Here are 17 point defects in crystals that contain potassium. For each I give the maximum atomic spin moment and maximum gap near the Fermi level as I calculated them at the HSE06 level with VASP 6.6.1. The atomic positions and cells were taken from a prior r2SCAN relaxation.

| crystal | crystal structure | defect | max. spin moment of an atom (μB) | max. gap near the Fermi level (eV) |
|---|---|---|---|---|
| K3Ag3As2 | R-3m | Si-doped, cell of 32 atoms | 0.17 | 0.6 |
| KNiF3 | cubic perovskite | Tl-doped, cell of 30 atoms | 1.76 | 5.0 |
| KNaMg2F6 | P4/mmm | 16.7% O | 0.80 | 5.4 |
| KNbO3 | Amm2 | Zr-doped, cell of 40 atoms | 0.08 | 3.3 |
| KMgF3 | cubic perovskite | K vacancy, cell of 39 atoms | 0.04 | 9.5 |
| K2SnAs2 | Ibam | Sb-doped, cell of 30 atoms | 0.09 | 0.8 |
| KFeSe2 | C2/c | Ti-doped, cell of 32 atoms | 3.63 | 1.1 |
| KZn2BBr2O3 | R32 | B vacancy, cell of 35 atoms | 0.78 | 2.7 |
| K2PO3F | Pnma | K vacancy (7-fold site), cell of 27 atoms | 0.11 | 6.0 |
| K4ZnP2 | R-3m | Zn vacancy, cell of 27 atoms | 0.00 | 1.0 |
| K2TaSbO6 | P4/mmm | 16.7% N | 0.61 | 0.6 |
| K2Te | antifluorite | I-doped, cell of 24 atoms | 0.01 | 2.3 |
| KYS2 | R-3m | P-doped, cell of 52 atoms | 0.31 | 1.8 |
| CsRbKCrF6 | F-43m | Cs-on-Rb antisite, cell of 40 atoms | 2.86 | 6.0 |
| K2CaC2O6 | R-3m | 12.5% Al | 0.25 | 5.1 |
| KTaO3 | cubic perovskite | 16.7% N | 0.61 | 0.8 |
| KCrS2 | R-3m | 25% Sr | 3.77 | 1.6 |

I looked for a trend between maximum atomic spin moment and maximum gap near the Fermi level, but the values look scattered.